# Overview of mean nearest-neighbour distance and minimum optical phonon frequency in crystals that contain tantalum

Below are the mean nearest-neighbour distance and minimum optical phonon frequency of 11 crystals that contain tantalum. Every value was computed with PBE using VASP 6.6.1.

| crystal | mean nearest-neighbour distance (Å) | min. optical phonon at Γ (cm⁻¹) |
|---|---|---|
| TaCu (P4/mmm) | 2.77 | 156 |
| TaMo (Cmmm) | 2.76 | 167 |
| TaPtRu2 (Heusler) | 2.72 | 101 |
| TaCu (P4/nmm) | 2.66 | 107 |
| ZrTa2Si6 (C222) | 2.61 | 92 |
| LaTaPb2O6 (P4/mmm) | 2.26 | -329 |
| HfTaN2 (P-6m2) | 2.23 | 114 |
| K2TaBiO6 (Fm-3m) | 2.19 | 69 |
| ScTaPb2O6 (P4/mmm) | 2.16 | -143 |
| ScTaGe2O6 (Fm-3m) | 2.16 | -253 |
| Ca2TaBiO6 (Pmm2) | 2.06 | -135 |

There is a general tendency here: where the minimum optical phonon frequency is higher, the mean nearest-neighbour distance is usually larger as well. This does not hold for Ca2TaBiO6 and LaTaPb2O6. The minimum optical phonon frequency of Ca2TaBiO6 is higher (-135 cm⁻¹ against -329 cm⁻¹), but its mean nearest-neighbour distance of 2.06 Å is smaller than the 2.26 Å of LaTaPb2O6. Likewise, HfTaN2 and TaPtRu2 do not follow the trend. The minimum optical phonon frequency of HfTaN2 is higher, at 114 cm⁻¹ against 101 cm⁻¹ for TaPtRu2, yet the mean nearest-neighbour distance of HfTaN2, 2.23 Å, is smaller than that of TaPtRu2, 2.72 Å. The mean nearest-neighbour distance is largest for TaCu (P4/mmm) and smallest for Ca2TaBiO6, at 2.77 Å and 2.06 Å respectively.

A negative entry in this phonon table marks an imaginary frequency, and a structure with one is not stable in the form given.